## Crystals of three elements: volume per atom and minimum direct gap

The volume per atom and minimum direct gap given here for 10 crystals of three elements are results of PBE+D3(BJ) calculations carried out with CP2K 2026.2.

```
crystal   structure  volume per atom (Å³)  minimum direct gap (eV)
GaAlAs2         R3m                  22.9                      0.8
NaLiCl2        R-3m                  19.0                      5.6
Li7AgO4       P-43m                   9.2                      2.6
BaHI         P4/nmm                  28.8                      3.2
Rb3LiGe4       Pnma                  31.5                      0.9
CsP4F13         I-4                  17.7                      4.9
GaBP2         P-4m2                  15.4                      0.7
BaSiN2          R3m                  15.5                      1.2
KBiO3          R-3c                  15.4                      0.2
Mg2P2O7        C2/m                  11.0                      5.5
```

A volume per atom of 31.5 Å³ is calculated for Rb3LiGe4, the largest value in the table. The smallest, 9.2 Å³, belongs to Li7AgO4. No systematic connection between the minimum direct gap and the volume per atom can be made out from the values listed. Averaged over the 3 crystals that contain oxygen, the volume per atom is 11.9 Å³. Over the other crystals it is 21.5 Å³.